# Minimum optical phonon frequency and bulk modulus in crystals that contain iridium

Here we collect the minimum optical phonon frequency and bulk modulus of 13 crystals that contain iridium. The values come from calculations with PET-MAD-S 1.6, run in UPET. The mean atomic mass is set by the formula of each crystal. The calculations do not affect it.

| crystal | structure | min. optical phonon at Γ (cm⁻¹) | bulk modulus (GPa) | mean atomic mass (u) |
|---|---|---|---|---|
| In4AuIr | R-3m | 43.3 | 86 | 141.4 |
| PtIrGe2 | Pmc2_1 | 49.5 | 143 | 133.1 |
| AgIrRuMo | P3m1 | 53.6 | 208 | 124.3 |
| La2Ga3Ir2Sb3 | Cm | 53.7 | 85 | 123.7 |
| TaIrSi2 | Pmn2_1 | 68.1 | 213 | 107.3 |
| Ti3In3Ir2 | P-62m | 79.4 | 139 | 109.1 |
| HfIrSi2 | Pmn2_1 | 91.2 | 171 | 106.7 |
| ZrIrSi2 | Pmn2_1 | 97.6 | 169 | 84.9 |
| TiCu4Ir | F-43m | 99.3 | 184 | 82.4 |
| IrW7 | Pm-3 | 102.3 | 257 | 184.9 |
| MgZrTlIr | F-43m | 108.4 | 117 | 128.0 |
| Ti2IrMoSi4 | Pm | 111.4 | 166 | 62.0 |
| Al2CuIr | P4/mmm | 118.2 | 154 | 77.4 |

The lowest bulk modulus belongs to La2Ga3Ir2Sb3 (85 GPa). The highest belongs to IrW7 (257 GPa). We find no clear link between the minimum optical phonon frequency and the bulk modulus here. Compare AgIrRuMo and La2Ga3Ir2Sb3. Their minimum optical phonon frequency is almost equal, at 53.6 cm⁻¹ and 53.7 cm⁻¹. Their bulk modulus differs, at 208 GPa and 85 GPa.